Nitrogen vacancies: maximum shift of a host atom, outward shift of the neighbours and defect formation energy

The table below gives the maximum shift of a host atom, outward shift of the neighbours and defect formation energy of 16 nitrogen vacancies, as calculated with PBEsol in VASP.

```
crystal    crystal structure                                                                                 defect  max. shift of a host atom (Å)  mean outward shift of neighbours (Å)  defect formation energy (eV)
Al5InN6                   Cm                                              N vacancy (site 6 of 6), cell of 35 atoms                            0.4                                -0.034                          4.57
Ga5InN6                   R3                                              N vacancy (site 3 of 4), cell of 23 atoms                            0.4                                -0.085                          3.04
ZnSiN2                  P3m1  N vacancy (next to 1 Si), −0.75% biaxial strain in the (0001) plane, cell of 35 atoms                            0.3                                -0.011                          1.66
AlGaInN3                P3m1                                    N vacancy (next to 3 Al and 1 Ga), cell of 35 atoms                            0.2                                 0.060                          4.59
Ca2ZnN2               I4/mmm                                                            N vacancy, cell of 24 atoms                            0.2                                -0.021                          1.70
GaInN2                  P3m1                                              N vacancy (site 3 of 6), cell of 35 atoms                            0.1                                 0.014                          3.28
Ga3AlN4                   Pm                                              N vacancy (site 3 of 4), cell of 31 atoms                            0.1                                -0.052                          4.42
Sc3InN4                 Cmmm                                    N vacancy (next to 2 In and 4 Sc), cell of 31 atoms                            0.1                                 0.044                          2.43
Al2GaInN4                 Pm                                    N vacancy (next to 3 Al and 1 Ga), cell of 31 atoms                            0.1                                 0.061                          5.21
ZrHfN2O                   Cm                                              N vacancy (site 4 of 6), cell of 29 atoms                            0.1                                 0.053                          3.65
ZrN                NiAs type                  N vacancy, +0.8% biaxial strain in the (0001) plane, cell of 35 atoms                            0.1                                 0.047                         -0.30
Ti8CN3                 P-4m2                                              N vacancy (site 2 of 2), cell of 23 atoms                            0.1                                 0.035                          5.06
Si3Ge3N8                  P3                                              N vacancy (site 6 of 8), cell of 27 atoms                            0.1                                -0.076                          5.86
ScInCo6N2             P4/mmm                                                            N vacancy, cell of 39 atoms                            0.1                                -0.011                          0.98
Sc2AlGaN4               P3m1                                    N vacancy (next to 1 Al and 3 Sc), cell of 31 atoms                            0.1                                -0.043                          4.24
TaNbCN                  P3m1                                             N vacancy (next to 6 Nb), cell of 31 atoms                            0.0                                -0.021                          1.75
```

For the crystals listed, knowledge of the maximum shift of a host atom gives little indication of the outward shift of the neighbours. The values of outward shift of the neighbours lie between -0.085 Å, found for the N vacancy in Ga5InN6, and 0.061 Å, found for the N vacancy in Al2GaInN4.

Defect energies are stated for neutral defects, with atoms exchanged with the pure elements.